## A table of computed band gaps for crystals of space group Fm-3m

Using SCAN in GPAW 26.7.0, we computed the band gaps of 18 crystals of space group Fm-3m. The table summarizes these results. The geometries come from an earlier relaxation with PBEsol. The mean atomic mass follows from the composition. It is not an output of the calculations.

```json
[
  {"crystal": "Na3Hg", "band gap (eV)": 0.000, "mean atomic mass (u)": 67},
  {"crystal": "Ba2FeMoO6", "band gap (eV)": 0.000, "mean atomic mass (u)": 52},
  {"crystal": "Fe3W", "band gap (eV)": 0.000, "mean atomic mass (u)": 88},
  {"crystal": "Sr2FeCuO6", "band gap (eV)": 0.000, "mean atomic mass (u)": 39},
  {"crystal": "Ta3Au", "band gap (eV)": 0.000, "mean atomic mass (u)": 185},
  {"crystal": "Sr2FeCoO6", "band gap (eV)": 0.000, "mean atomic mass (u)": 39},
  {"crystal": "K2TlAgF6", "band gap (eV)": 0.426, "mean atomic mass (u)": 50},
  {"crystal": "Cs2AgSbCl6", "band gap (eV)": 1.437, "mean atomic mass (u)": 71},
  {"crystal": "K2InAgF6", "band gap (eV)": 1.867, "mean atomic mass (u)": 41},
  {"crystal": "Cs2AgBiCl6", "band gap (eV)": 1.872, "mean atomic mass (u)": 80},
  {"crystal": "Cs2TaNbO6", "band gap (eV)": 1.989, "mean atomic mass (u)": 64},
  {"crystal": "Cs2SeBr6", "band gap (eV)": 2.046, "mean atomic mass (u)": 92},
  {"crystal": "Rb2TaNbO6", "band gap (eV)": 2.194, "mean atomic mass (u)": 54},
  {"crystal": "K2PtCl6", "band gap (eV)": 2.206, "mean atomic mass (u)": 54},
  {"crystal": "K2TaNbO6", "band gap (eV)": 2.286, "mean atomic mass (u)": 45},
  {"crystal": "Na2TaNbO6", "band gap (eV)": 2.436, "mean atomic mass (u)": 42},
  {"crystal": "Cs2CdPbF6", "band gap (eV)": 4.130, "mean atomic mass (u)": 70},
  {"crystal": "BaSrHf2O6", "band gap (eV)": 4.230, "mean atomic mass (u)": 68}
]
```

In this set, the mean atomic mass does not follow the band gap in any clear way.